### Calculated elastic constant C11 and bulk modulus of crystals that contain lanthanum

This table gives elastic constant C11 and bulk modulus for 14 crystals that contain lanthanum. The values are not measured. They were calculated with SevenNet-0+D3(BJ), using SevenNet 0.13.0.

| crystal | structure | C11 (GPa) | bulk modulus (GPa) |
|---|---|---|---|
| LaBiI2O2 | P4mm | 86.1 | 31.8 |
| LaZnSbO | P4/nmm | 116.5 | 59.3 |
| LaZnPO | P4/nmm | 142.2 | 79.7 |
| LaYAl2O6 | P-3m1 | 186.7 | 161.5 |
| LaNdO3 | P3m1 | 190.5 | 118.1 |
| LaLuY2O6 | P3m1 | 218.3 | 140.9 |
| LaY2ScO6 | R3 | 235.2 | 139.1 |
| La2YAlO6 | R-3 | 248.8 | 141.2 |
| KLaSn2O6 | P4/mmm | 252.9 | 142.3 |
| LaGa2BiO6 | R3 | 259.1 | 139.7 |
| La2LuAlO6 | R-3 | 268.7 | 160.7 |
| KLaZr2O6 | P4/mmm | 292.6 | 163.7 |
| LaYAlGaO6 | R3 | 303.8 | 163.8 |
| LaTaSi2O8 | I-4m2 | 349.5 | 191.3 |

Crystals with a higher elastic constant C11 mostly have a higher bulk modulus as well. This is a tendency, not a strict rule. LaGa2BiO6 and LaYAl2O6 do not follow this tendency. LaGa2BiO6 has the higher elastic constant C11 (259.1 GPa against 186.7 GPa), but its bulk modulus is lower (139.7 GPa against 161.5 GPa). The highest bulk modulus in the table belongs to LaTaSi2O8 (191.3 GPa), and the lowest to LaBiI2O2 (31.8 GPa).